## Calculated change in volume per atom, distance to the site's neighbours and substitution energy for bromine-doped crystals

Let's start with the table. It holds the change in volume per atom, distance to the site's neighbours and substitution energy of 11 bromine-doped crystals, all computed with PET-OMat-S+D3(BJ) in UPET 0.3.1.

| crystal | crystal structure | defect | change in volume (%) | mean distance to neighbours (Å) | substitution energy (eV) |
|---|---|---|---|---|---|
| HfSnSe3S | P3m1 | Br-doped, cell of 24 atoms | 1.76 | 2.89 | -0.21 |
| Bi3Te2Se | P3m1 | Br-doped, cell of 36 atoms | 1.02 | 3.08 | -0.36 |
| ZrHf2Se3S3 | P3m1 | Br-doped, cell of 36 atoms | 0.43 | 2.78 | 0.21 |
| SbSI | Pnma | Br-doped, cell of 24 atoms | -1.04 | 2.95 | -0.29 |
| WMoSe2S2 | P3m1 | Br-doped, cell of 24 atoms | 1.08 | 2.59 | 0.86 |
| BiSbTeSe2 | R3m | Br-doped, cell of 35 atoms | 0.69 | 3.04 | -0.55 |
| AgI | wurtzite | Br-doped, cell of 36 atoms | -0.75 | 2.72 | -0.09 |
| WMo2Se3S3 | Cm | Br-doped, cell of 27 atoms | 0.32 | 2.59 | 0.51 |
| Ga2In2Se3S | P3m1 | Br-doped, cell of 32 atoms | 2.25 | 2.72 | 0.40 |
| BeCl2 | Ibam | Br-doped, cell of 30 atoms | 1.27 | 2.18 | 0.63 |
| In4TeSe2S | P3m1 | Br-doped, cell of 32 atoms | 0.92 | 2.85 | 0.01 |

The substitution energy and the distance to the site's neighbours mostly pull in opposite directions here. Where the substitution energy is higher, the distance to the site's neighbours is usually smaller. Not every pair fits. For Br-doped ZrHf2Se3S3 the substitution energy is 0.21 eV and for Br-doped AgI it is -0.09 eV, so Br-doped ZrHf2Se3S3 is ahead there. Its distance to the site's neighbours, however, is larger: 2.78 Å for Br-doped ZrHf2Se3S3, 2.72 Å for Br-doped AgI. For the 3 crystals that contain tellurium, the distance to the site's neighbours averages 2.99 Å, compared with 2.68 Å for the remaining ones. The defects are neutral, and their energies are for atoms exchanged with the pure elements.